Calculated maximum atomic spin moment, distance to the site's neighbours and maximum gap near the Fermi level for indium-doped crystals that contain oxygen

The table lists maximum atomic spin moment, distance to the site's neighbours and maximum gap near the Fermi level for 10 indium-doped crystals that contain oxygen, calculated with PBEsol in VASP 6.6.1.

| crystal | crystal structure | defect | max. spin moment of an atom (μB) | mean distance to neighbours (Å) | max. gap near the Fermi level (eV) |
|---|---|---|---|---|---|
| Si2GeO6 | C2 | In-doped, cell of 36 atoms | 0.122 | 2.0114 | 4.19 |
| CeZr3O8 | Amm2 | In-doped, cell of 24 atoms | 0.174 | 2.2991 | 1.81 |
| Li2SiO3 | Cmc2_1 | In-doped, cell of 36 atoms | 0.229 | 2.0368 | 3.89 |
| SrSnO3 | R-3 | In-doped, cell of 30 atoms | 0.133 | 2.1732 | 2.63 |
| Mg2TiSiO6 | R3 | In-doped, cell of 40 atoms | 0.099 | 2.1267 | 3.17 |
| KAlSiO4 | P31c | In-doped, cell of 42 atoms | 0.127 | 2.0092 | 3.98 |
| CaSiO3 | P-1 | In-doped, cell of 30 atoms | 0.133 | 2.0136 | 3.87 |
| ZrHfO4 | P2_1/m | In-doped, cell of 24 atoms | 0.379 | 2.2192 | 3.96 |
| WSnO4 | P2_13 | In-doped, cell of 24 atoms | 0.405 | 2.2241 | 1.51 |
| ZnSnO3 | C2/m | In-doped, cell of 30 atoms | 0.118 | 2.1695 | 1.62 |

The distance to the site's neighbours is largest for In-doped CeZr3O8 and smallest for In-doped KAlSiO4, at 2.2991 Å and 2.0092 Å. Where the distance to the site's neighbours is larger, the maximum gap near the Fermi level is smaller in most cases. The comparison between In-doped ZrHfO4 and In-doped Mg2TiSiO6 breaks the pattern. The distance to the site's neighbours is 2.2192 Å for In-doped ZrHfO4 and 2.1267 Å for In-doped Mg2TiSiO6, but the maximum gap near the Fermi level of In-doped ZrHfO4, 3.96 eV, is larger than the 3.17 eV found for In-doped Mg2TiSiO6. For In-doped ZrHfO4 and In-doped WSnO4 the distance to the site's neighbours is close, 2.2192 Å against 2.2241 Å, while the maximum gap near the Fermi level clearly differs, 3.96 eV against 1.51 eV. The mean distance to the site's neighbours is 2.0395 Å among the 5 crystals that contain silicon and 2.2170 Å among the rest.